**Computed surface energy and mean nearest-neighbour distance for films with (110) faces**

The table that follows reports the surface energy and mean nearest-neighbour distance of 9 films with (110) faces, each calculated with SevenNet-0 in SevenNet.

```
crystal       crystal structure    film  surface energy (J/m²)  mean nearest-neighbour distance (Å)
HgZnTe2(110)              I-42d   6.7 Å                  0.161                                 2.67
MoSO(110)          half-Heusler   5.9 Å                  0.191                                 2.15
BP(110)             zinc blende  14.4 Å                  1.263                                 1.93
TiSnS4(110)                Imma  10.2 Å                  0.256                                 2.40
CdHgS2(110)              Pmn2_1  14.6 Å                  0.221                                 2.52
NiCu(110)                P4/mmm  14.0 Å                  1.680                                 2.48
Li(110)                     bcc   9.7 Å                  0.266                                 2.87
FeNi(110)                P4/mmm   3.5 Å                  1.824                                 2.44
AgPS3(110)                 C2/m   5.7 Å                  0.015                                 2.12
```

Across these crystals, knowing the mean nearest-neighbour distance says little about the surface energy.